Listed below are 7 films that contain vanadium, each with its net spin moment per atom and work function as calculated with PBE in SIESTA. All structures had first been relaxed with PBEsol.

| crystal | crystal structure | film | net moment per atom (μB) | work function (eV) |
|---|---|---|---|---|
| Sc2V(11-20) | P-6m2 | 11.7 Å | 0.52 | 3.045 |
| VNiP(110) | half-Heusler | 9.5 Å | 0.51 | 4.121 |
| VO2(001) | P4_2/mnm | 5.6 Å | 0.33 | 4.677 |
| VPt3(111) | Cu3Au type | 8.9 Å | 0.24 | 5.206 |
| VNiSi(110) | half-Heusler | 5.7 Å | 0.12 | 4.356 |
| V2FeRu(110) | P4/mmm | 8.3 Å | 0.12 | 4.336 |
| Zr3VW2C6(11-20) | – | 9 Å, V at the surface | 0.07 | 3.033 |

No clear connection between the net spin moment per atom and the work function appears in these data.